The table below lists defect formation energy, maximum shift of a host atom and outward shift of the neighbours for 19 point defects in crystals that contain selenium. All values were calculated at the PET-OMAD-S level with UPET 0.3.1.

| crystal | crystal structure | defect | defect formation energy (eV) | max. shift of a host atom (Å) | mean outward shift of neighbours (Å) |
|---|---|---|---|---|---|
| Sn4Se3S5 | R3m | Se-on-S antisite (site 1 of 3), cell of 24 atoms | 0.2 | 0.02 | 0.01 |
| ZrSnSe2S2 | P-4 | Se-on-Sn antisite (next to 4 Se), cell of 24 atoms | 2.2 | 0.04 | -0.03 |
| Mg2Zn2SeS3 | P3m1 | Mg-on-Zn antisite (next to 1 S and 3 Se), cell of 32 atoms | -1.0 | 0.11 | 0.08 |
| GeSb2Te2Se2 | – | Sb-on-Ge antisite, sheet, cell of 28 atoms | 0.1 | 0.14 | 0.12 |
| SnPb4Te3Se2 | R3m | Te vacancy (site 3 of 3), cell of 29 atoms | 1.9 | 0.14 | -0.02 |
| As4Se3S3 | – | As-on-S antisite (site 2 of 3), sheet, cell of 30 atoms | 0.7 | 0.17 | -0.07 |
| Sb4Te3Se3 | Cm | Sb vacancy (site 3 of 4), cell of 29 atoms | 1.3 | 0.19 | -0.04 |
| Hg3Te2Se | P3m1 | Hg-on-Te antisite (site 2 of 2), cell of 24 atoms | 1.2 | 0.21 | 0.16 |
| Ge6TeSe5 | Cm | Ge vacancy (site 4 of 4), cell of 35 atoms | 0.3 | 0.23 | 0.03 |
| KCu4Se3 | P4/mmm | Cu vacancy, cell of 31 atoms | 0.1 | 0.24 | -0.06 |
| Zn2Cd2SeS3 | P3m1 | Zn vacancy (next to 3 S and 1 Se), cell of 31 atoms | 3.2 | 0.24 | -0.07 |
| GeSn2Te2Se | P3m1 | Sn vacancy (next to 6 Te), cell of 23 atoms | 0.7 | 0.26 | -0.05 |
| HgSe | P3_121 | Hg vacancy, cell of 23 atoms | 1.4 | 0.29 | 0.14 |
| Zn4TeSeS2 | P3m1 | Zn-on-Te antisite (site 1 of 2), cell of 48 atoms | 2.4 | 0.37 | -0.18 |
| MgCd4Te4Se | Cm | Cd vacancy (site 2 of 4), cell of 29 atoms | 2.5 | 0.38 | -0.24 |
| ZnCd2Te2Se | P3m1 | Zn vacancy, cell of 23 atoms | 2.2 | 0.41 | -0.18 |
| Zn5Se2S3 | R3m | S vacancy (site 1 of 3), cell of 29 atoms | 3.6 | 0.68 | -0.14 |
| Cd2TeSe | P-4m2 | Cd-on-Te antisite, cell of 32 atoms | 2.3 | 0.83 | -0.15 |
| ZnCd5Se3S3 | P3m1 | Se vacancy (site 2 of 3), cell of 47 atoms | 2.5 | 0.89 | -0.47 |

In general, the defect formation energy is lower where the outward shift of the neighbours is larger. The relation is a tendency, not a rule. The Hg vacancy in HgSe and the Cu vacancy in KCu4Se3 do not follow this tendency. The Hg vacancy in HgSe has the larger outward shift of the neighbours (0.14 Å against -0.06 Å), but its defect formation energy (1.4 eV) is higher than that of the Cu vacancy in KCu4Se3 (0.1 eV). The same inconsistency appears for the Se-on-Sn antisite in ZrSnSe2S2 relative to the As-on-S antisite in As4Se3S3. The Se-on-Sn antisite in ZrSnSe2S2 has the larger outward shift of the neighbours (-0.03 Å vs. -0.07 Å), whereas its defect formation energy is higher (2.2 eV vs. 0.7 eV). Averaged over the 5 crystals that contain cadmium, the defect formation energy is 2.5 eV, against 1.1 eV for the remaining crystals. The defects carry no charge, and the atoms added or removed are exchanged with the pure elements.